## Data set on films with (11-20) faces: surface energy and mean nearest-neighbour distance

The table below lists the surface energy and mean nearest-neighbour distance of 7 films with (11-20) faces, as calculated with PET-OMAD-S in UPET.

| crystal | crystal structure | film | surface energy (J/m²) | mean nearest-neighbour distance (Å) |
|---|---|---|---|---|
| GaBSbN(11-20) | P3m1 | 3.4 Å | 0.193 | 1.73 |
| Sc3InN4(11-20) | R-3m | 4.9 Å | 2.693 | 2.16 |
| CoPtO2(11-20) | R-3m | 7.0 Å | 1.898 | 1.88 |
| CaGe2(11-20) | CdI2 type | 18.3 Å | 0.725 | 2.68 |
| AlIn2Sb2As(11-20) | P3m1 | 4.4 Å | 0.443 | 2.62 |
| MoSiC2(11-20) | R3m | 6.2 Å | 2.146 | 1.87 |
| Al2In(11-20) | CdI2 type | 4.5 Å | 0.722 | 2.88 |

The lowest surface energy was calculated for GaBSbN(11-20), 0.193 J/m², whereas Sc3InN4(11-20) reaches the highest surface energy in the set, 2.693 J/m². No clear relation between mean nearest-neighbour distance and surface energy is apparent in this table.